This table covers 14 crystals of two elements. For each crystal it gives bulk modulus and volume per atom. The values come from r2SCAN calculations run in GPAW 26.7.0.

```
crystal,structure,bulk modulus (GPa),volume per atom (Å³)
CsF,P6_3/mmc,20,32.8
YIn,CsCl type,62,26.4
CaSe,rock salt,52,26.2
AlTe,rock salt,58,24.9
PdTe2,Pa-3,76,24.6
AlIn3,I4/mmm,47,23.8
InP,rock salt,85,20.7
GaP,R-3m,82,20.6
Nb3Ag,Fm-3m,169,17.8
GaP,rock salt,103,16.9
HfZn2,cubic Laves,121,16.1
TaRu3,Cu3Au type,293,14.6
TaFe,CsCl type,204,14.5
AlCo,CsCl type,201,11.3
```

The volume per atom is largest for CsF (32.8 Å³) and smallest for AlCo (11.3 Å³). As a rule, the bulk modulus is lower in crystals whose volume per atom is larger. YIn and AlIn3 are an example of an exception. Although the volume per atom of YIn is larger, at 26.4 Å³ against 23.8 Å³, its bulk modulus is higher, at 62 GPa against 47 GPa.